The change in volume per atom and maximum gap near the Fermi level of tin-doped crystals from calculation

Every value in the table below is a calculated one: VASP was used with HSE06 to obtain the change in volume per atom and maximum gap near the Fermi level of 10 tin-doped crystals.

```
crystal,crystal structure,defect,change in volume (%),max. gap near the Fermi level (eV)
MgSe,zinc blende,"Sn-doped, cell of 54 atoms",1.517,1.86
CdTe,wurtzite,"Sn-doped, cell of 36 atoms",1.574,1.05
GeTe,R3m,"Sn-doped, cell of 54 atoms",0.724,0.83
MgTe,wurtzite,"Sn-doped, cell of 48 atoms",1.261,2.18
YGaO3,P6_3cm,"Sn-doped, cell of 30 atoms",2.843,3.50
SiC,R3m,"Sn-doped, cell of 40 atoms",2.397,2.71
B,R-3m,"Sn-doped, cell of 48 atoms",5.228,1.43
AlCdAsSe,R3m,"Sn-doped, cell of 28 atoms",2.927,1.47
SiS2,I-42d,"Sn-doped, cell of 48 atoms",1.846,4.00
ZnS,P6_3mc,"Sn-doped, cell of 32 atoms",3.522,1.55
```

There is no obvious tendency connecting maximum gap near the Fermi level and change in volume per atom in this table, so one cannot be used to guess the other.